## Calculated volume per atom, minimum direct gap and density for crystals that contain silver

Here we have 9 crystals that contain silver, and the table gives their volume per atom, minimum direct gap and density as we calculate them with MS2 in VASP. We work out the mean atomic mass from the formula, so it isn't a result of the calculations.

| crystal | volume per atom (Å³) | mean atomic mass (u) | minimum direct gap (eV) | density (g/cm³) |
|---|---|---|---|---|
| CuAgS (Cmcm) | 17.71 | 67.83 | 0.45 | 6.36 |
| Al5AgTe8 (F-43m) | 27.58 | 90.26 | 0.60 | 5.43 |
| Al5AgSe8 (F-43m) | 21.59 | 62.47 | 1.07 | 4.80 |
| TaNbAg2O6 (R-3) | 12.20 | 58.56 | 1.56 | 7.97 |
| GaAgO2 (R-3m) | 11.90 | 52.40 | 2.03 | 7.31 |
| Cs2AgBiBr6 (Fm-3m) | 36.20 | 106.21 | 2.47 | 4.87 |
| LiTa2AgO6 (R3) | 11.50 | 57.27 | 2.51 | 8.27 |
| Cs2AgBiCl6 (Fm-3m) | 31.55 | 79.54 | 2.94 | 4.19 |
| Ag4Br3Cl (Pm-3m) | 23.20 | 88.33 | 3.10 | 6.32 |

LiTa2AgO6 has the highest density in the table, 8.27 g/cm³, and Cs2AgBiCl6 has the lowest, 4.19 g/cm³. The table shows a clear tendency. Crystals whose density is higher mostly have a volume per atom that is smaller. Take Al5AgTe8 and Al5AgSe8. The density of Al5AgTe8 is higher, 5.43 g/cm³ against 4.80 g/cm³, but its volume per atom, 27.58 Å³, is larger than that of Al5AgSe8, 21.59 Å³. Why is Al5AgTe8 denser than Al5AgSe8 when its volume per atom is larger? It comes down to mass. The mean atomic mass of Al5AgTe8 is 90.26 u, while that of Al5AgSe8 is 62.47 u, and density is mass over volume per atom. Compare Al5AgSe8 and Cs2AgBiBr6. Their density is nearly equal (4.80 g/cm³ and 4.87 g/cm³), while their volume per atom is clearly apart (21.59 Å³ and 36.20 Å³). We get a mean density of 7.85 g/cm³ for the 3 crystals that contain oxygen and 5.33 g/cm³ for all the others.